### Table of density of states near the Fermi level, change in volume per atom and distance to the site's neighbours for gold-doped crystals

I have now computed density of states near the Fermi level, change in volume per atom and distance to the site's neighbours for 7 gold-doped crystals with PBEsol, running VASP, and the results are collected in the following table.

| crystal | crystal structure | defect | DOS within 0.4 eV of the Fermi level (states/eV per atom) | change in volume (%) | mean distance to neighbours (Å) |
|---|---|---|---|---|---|
| Mg3InAg4 | R-3m | Au-doped, cell of 32 atoms | 0.26 | -0.099 | 3.03 |
| MgZn2 | P6_3/mmc | Au-doped, cell of 36 atoms | 0.26 | -0.863 | 3.01 |
| Zr2Cu | I4/mmm | Au-doped, cell of 27 atoms | 0.71 | 1.250 | 2.98 |
| Ag | hcp | Au-doped, cell of 36 atoms | 0.29 | 0.039 | 2.87 |
| PtSb2 | Pa-3 | Au-doped, cell of 24 atoms | 0.24 | 1.219 | 2.74 |
| SrZn13 | Fm-3c | Au-doped, cell of 28 atoms | 0.16 | 1.698 | 2.67 |
| Fe6CoPt | P4/mmm | Au-doped, cell of 32 atoms | 0.83 | 2.050 | 2.54 |

I find the largest distance to the site's neighbours for Au-doped Mg3InAg4, at 3.03 Å, and the smallest distance to the site's neighbours for Au-doped Fe6CoPt, at 2.54 Å. I see a general tendency for a larger change in volume per atom to go with a smaller distance to the site's neighbours. The trend fails for Au-doped Mg3InAg4 and Au-doped MgZn2. Au-doped Mg3InAg4 leads in change in volume per atom, -0.099 % to -0.863 %, and yet its distance to the site's neighbours of 3.03 Å is larger than the 3.01 Å of Au-doped MgZn2.